### Table of defect formation energy, outward shift of the neighbours and maximum shift of a host atom across point defects in crystals that contain sulfur

The following table gives calculated defect formation energy, outward shift of the neighbours and maximum shift of a host atom for 13 point defects in crystals that contain sulfur. The calculations used PET-MAD-S 1.6+D3(BJ) and were carried out in UPET.

| crystal | crystal structure | defect | defect formation energy (eV) | mean outward shift of neighbours (Å) | max. shift of a host atom (Å) |
|---|---|---|---|---|---|
| Ga8Se5S3 | P3m1 | Se vacancy (site 2 of 5), cell of 47 atoms | 3.12 | -0.332 | 0.34 |
| Zr2HfS6 | P-3m1 | Zr vacancy, cell of 35 atoms | 7.85 | 0.289 | 1.25 |
| WMo3Se2S6 | Pmm2 | S-on-Mo antisite (next to 2 S and 4 Se), cell of 24 atoms | 5.48 | 0.061 | 0.13 |
| Zn2BeTeS2 | Imm2 | Zn vacancy (next to 4 S), cell of 29 atoms | 2.80 | -0.057 | 0.13 |
| WMo3Se6S2 | P3m1 | Se vacancy (site 4 of 6), cell of 35 atoms | 2.84 | 0.085 | 0.09 |
| Bi2Sb2Te5S | Cm | Te vacancy (site 1 of 5), cell of 29 atoms | 1.62 | -0.167 | 0.18 |
| WMoSe2S2 | P3m1 | Se-on-W antisite, cell of 24 atoms | 5.46 | 0.118 | 0.19 |
| Ga4SeS3 | P3m1 | Se-on-S antisite (site 1 of 3), cell of 32 atoms | 0.32 | 0.029 | 0.03 |
| Zr2Sn2Se5S3 | Cm | Sn vacancy (next to 1 S and 5 Se), cell of 23 atoms | 3.75 | -0.308 | 1.05 |
| ZrHf3Se2S6 | Cm | Se-on-S antisite (site 4 of 6), cell of 24 atoms | 0.53 | 0.030 | 0.04 |
| Mg2ZrTiS6 | R3 | Mg vacancy (site 2 of 2), cell of 39 atoms | 5.13 | 0.015 | 0.21 |
| MoSeS | P-6m2 | Se-on-S antisite, cell of 24 atoms | 0.46 | 0.033 | 0.03 |
| WMoS4 | P-6m2 | W-on-Mo antisite, cell of 24 atoms | 0.18 | -0.003 | 0.01 |

In most rows, a higher defect formation energy is paired with a larger maximum shift of a host atom. Treat this as a tendency, not a rule. When the S-on-Mo antisite in WMo3Se2S6 and the Se vacancy in Ga8Se5S3 are compared, the tendency is reversed: the S-on-Mo antisite in WMo3Se2S6 has the higher defect formation energy, 5.48 eV against 3.12 eV, yet its maximum shift of a host atom is smaller, 0.13 Å against 0.34 Å. Of the crystals listed, the Zr vacancy in Zr2HfS6 has the highest defect formation energy (7.85 eV) and the W-on-Mo antisite in WMoS4 has the lowest defect formation energy (0.18 eV).

Each defect is taken as neutral, and its energy is given for exchange of atoms with the pure elements.